Here we collect calculated values of the density of states near the Fermi level, mean nearest-neighbour distance and surface energy for 8 films that contain germanium. Every value comes from r2SCAN calculations run in the unnamed plane-wave code.

| crystal | crystal structure | film | DOS within 0.2 eV of the Fermi level (states/eV per atom) | mean nearest-neighbour distance (Å) | surface energy (J/m²) |
|---|---|---|---|---|---|
| CoNiGe2(010) | Pmn2_1 | 21.3 Å | 0.50 | 2.3237 | 2.388 |
| Ti2NiIrGe2(100) | Pmn2_1 | 7.7 Å | 0.71 | 2.4254 | 2.168 |
| WSiGe(010) | Pmmn | 4.0 Å | 0.99 | 2.5581 | 1.999 |
| LaCuAuGe2(100) | I-4m2 | 6.4 Å | 0.52 | 2.6478 | 1.257 |
| ThGe2(100) | Cmmm | 4.0 Å | 0.95 | 2.7134 | 1.110 |
| LaIrGe3(100) | I4mm | 4.5 Å | 0.64 | 2.6071 | 1.106 |
| YGe3(001) | Cmcm | 3.9 Å | 0.37 | 2.5692 | 0.859 |
| GeSb2Te4(10-11) | R-3m | 7.6 Å | 0.50 | 2.8082 | 0.197 |

There is a tendency, rather than a strict rule, for a higher surface energy to accompany a smaller mean nearest-neighbour distance. The trend does not hold for LaCuAuGe2(100) and YGe3(001). Although the surface energy of LaCuAuGe2(100) is higher (1.257 J/m² against 0.859 J/m²), its mean nearest-neighbour distance of 2.6478 Å is larger than the 2.5692 Å of YGe3(001).